A computational survey of c-axis Drude plasma energy, elastic constant C11, density of states near the Fermi level and c-axis product of resistivity and mean free path in crystals of space group I4/mmm

The c-axis Drude plasma energy, elastic constant C11, density of states near the Fermi level and c-axis product of resistivity and mean free path of 9 crystals of space group I4/mmm were determined by PBEsol calculations in VASP and are presented below.

```
crystal,c-axis Drude plasma energy (eV),C11 (GPa),DOS within 0.2 eV of the Fermi level (states/eV per atom),c-axis product of resistivity and mean free path (×10⁻¹⁶ Ω m²)
InCuAu2,9.20,155,0.277,7.87
YC2,7.90,196,0.257,8.16
TiNb2N3,7.66,542,0.464,6.72
YAu2,4.94,141,0.356,13.78
CaCo2Ge2,4.53,198,0.448,13.22
Ru2Ge3,3.90,198,0.751,15.21
VNi3,3.80,330,0.659,11.59
NbNi3,3.37,323,0.414,19.07
Ti3Ru2,1.89,397,0.493,69.55
```

With some exceptions, the crystals with a higher density of states near the Fermi level show a lower c-axis Drude plasma energy. A counterexample is given by TiNb2N3 and NbNi3. With a density of states near the Fermi level of 0.464 states/eV per atom, TiNb2N3 exceeds NbNi3 (0.414 states/eV per atom) in this respect, but its c-axis Drude plasma energy, 7.66 eV, is higher than the 3.37 eV found for NbNi3. A comparable exception arises for Ru2Ge3 and Ti3Ru2. The higher density of states near the Fermi level belongs to Ru2Ge3 (0.751 states/eV per atom, compared with 0.493 states/eV per atom for Ti3Ru2), but the c-axis Drude plasma energy of Ru2Ge3, 3.90 eV, is higher than that of Ti3Ru2, 1.89 eV. Among the crystals considered, Ru2Ge3 has the highest density of states near the Fermi level (0.751 states/eV per atom), while YC2 has the lowest (0.257 states/eV per atom).